## Crystals that contain barium, calculated formation energy, effective electron mass, mean nearest-neighbour distance and band gap

For 18 crystals that contain barium, formation energy, effective electron mass, mean nearest-neighbour distance and band gap were calculated with r2SCAN using VASP and are tabulated below. Whether all of these crystals can be made does not follow from the calculations. Some are known only on paper.

```
crystal,formation energy (eV/atom),electron mass (mₑ),mean nearest-neighbour distance (Å),band gap (eV)
BaSrSn (half-Heusler),-0.73,0.961,3.5648,0.520
BaPH (R3m),-0.91,0.447,1.9103,1.079
BaCuAgO2 (C2/c),-1.43,1.284,2.0324,2.142
Ba2Ca2BiAsS (I4mm),-1.55,0.256,2.9932,0.804
Ba4Ge2TeSe4S3 (Pm),-1.59,0.570,2.5566,1.878
BaLiCuO2 (Imma),-1.84,0.510,1.9847,2.440
BaPbO2 (P4/mmm),-1.93,0.205,2.6782,0.936
BaMgSn2O6 (P4/mmm),-2.09,0.220,2.1910,2.063
Ba2SrSeO6 (Fm-3m),-2.36,0.518,2.1033,3.323
BaTaNO2 (P4/mmm),-2.62,0.397,2.2225,0.715
Ba3TiSn2O9 (P4/mmm),-2.81,0.269,2.1919,2.155
BaTiAl2O6 (P4/mmm),-2.87,1.046,1.9805,0.597
BaHf2SnO6 (Pmm2),-3.25,0.885,2.1532,3.619
Ba4Ti5PbO15 (P4/mmm),-3.27,0.671,2.1532,2.205
Ba2TaAlO6 (Fm-3m),-3.34,0.924,2.1473,4.084
BaSrZr2O6 (Pmma),-3.63,0.587,2.2079,3.925
Ba3Hf2TiO9 (P4/mmm),-3.64,0.757,2.2001,2.237
Ba2SrHf3O9 (P4/mmm),-3.74,0.485,2.2357,4.208
```

The largest band gap belongs to Ba2SrHf3O9, at 4.208 eV. The smallest band gap belongs to BaSrSn, at 0.520 eV. A higher formation energy tends to go with a smaller band gap, with some exceptions. BaCuAgO2 is an exception: its formation energy is higher than that of BaTiAl2O6 (-1.43 eV/atom against -2.87 eV/atom), yet its band gap is larger (2.142 eV against 0.597 eV). Ba4Ge2TeSe4S3 and BaTaNO2 also depart from the tendency: the formation energy of Ba4Ge2TeSe4S3 is higher (-1.59 eV/atom against -2.62 eV/atom), but its band gap is larger (1.878 eV against 0.715 eV). The 3 crystals that contain hafnium have a mean band gap of 3.355 eV, the others one of 1.924 eV. The formation energy hardly separates BaSrZr2O6 (-3.63 eV/atom) from Ba3Hf2TiO9 (-3.64 eV/atom), while the band gap does, at 3.925 eV and 2.237 eV.